# Worked example on crystals of space group R3m: Fermi velocity, formation energy, density and density of states near the Fermi level

Using CP2K with LDA, the Fermi velocity, formation energy, density and density of states near the Fermi level were calculated for each of 10 crystals of space group R3m, and the table records the results.

```
crystal,mean Fermi velocity (×10⁵ m/s),formation energy (eV/atom),density (g/cm³),DOS within 0.2 eV of the Fermi level (states/eV per atom)
CdSnAs2,4.095,-0.0260,5.768,0.2
MnZnTe2,2.283,-0.1304,5.472,0.2
ZrSeS,1.917,-1.4154,5.065,0.2
YAsTeSe,4.099,-0.6683,5.951,0.4
CdTe2C,5.048,0.9084,6.758,0.4
Mn2SbBr,2.657,0.0366,6.091,0.5
CrCuIN,2.580,-0.0368,6.365,0.5
KTiPBr,1.009,-1.0662,3.651,0.5
MgCuPI,3.259,-0.4322,4.663,0.7
ScCuAsCl,2.687,-0.7738,4.293,0.9
```

On the whole, the formation energy was higher where the density was higher. Comparing ZrSeS with ScCuAsCl gave a counterexample. The density of ZrSeS, 5.065 g/cm³, was higher than that of ScCuAsCl, 4.293 g/cm³, whereas its formation energy, -1.4154 eV/atom, was lower than the -0.7738 eV/atom found for ScCuAsCl.

Calculations with LDA usually underestimate volumes slightly, which leads to densities that are slightly too high.